The table below lists the volume per atom and density of 12 crystals of space group P-1, as calculated with PET-OMat-S in UPET. The mean atomic mass in the table is not a result of the calculations but follows from the formula.

```
crystal         volume per atom (Å³)  mean atomic mass (u)  density (g/cm³)
LiBeBO3                         8.77                  12.5             2.36
Sc6Al4GaInN12                  10.51                  30.4             4.81
Sc6Al3GaIn2N12                 10.90                  34.1             5.19
NaMnO2                         11.33                  27.5             4.03
La2FeCoO6                      11.79                  48.9             6.88
V4HCl                          12.32                  40.0             5.40
V2CuO6                         13.72                  29.0             3.51
MnP4                           14.53                  35.8             4.09
Ag2CO3                         14.61                  46.0             5.22
Mo6PbSe4S4                     20.63                  81.8             6.58
Ta2NbVSe8                      22.23                  94.8             7.08
Ca8SbAsP2I4                    31.74                  67.9             3.55
```

Crystals with a larger volume per atom mostly have a higher mean atomic mass as well. An exception is found in MnP4 and La2FeCoO6: MnP4 has the larger volume per atom of the two (14.53 Å³ against 11.79 Å³), yet its mean atomic mass is lower than that of La2FeCoO6 (35.8 u against 48.9 u). The tendency is also not followed by NaMnO2 and Sc6Al4GaInN12. For NaMnO2, the volume per atom (11.33 Å³) is larger than for Sc6Al4GaInN12 (10.51 Å³), but the mean atomic mass (27.5 u) is lower than for Sc6Al4GaInN12 (30.4 u).